The table lists the mean nearest-neighbour distance and band gap of 8 single layers, calculated with PW91 in Quantum ESPRESSO.

\begin{tabular}{lrr}
\hline
crystal & mean nearest-neighbour distance (Å) & band gap (eV) \\
\hline
ReMoSe4 & 2.5243 & 0.000 \\
InS & 2.5526 & 1.627 \\
AlBCO & 1.7144 & 1.387 \\
InBCO & 1.8896 & 0.726 \\
SnTe2 & 2.9785 & 0.000 \\
PbSb2Te4 & 3.1097 & 0.766 \\
NbIN & 2.3758 & 0.000 \\
CaCdCl4 & 2.6889 & 4.013 \\
\hline
\end{tabular}

Of the crystals listed, PbSb2Te4 has the largest mean nearest-neighbour distance (3.1097 Å) and AlBCO the smallest (1.7144 Å). No clear link between the band gap and the mean nearest-neighbour distance is apparent in these data.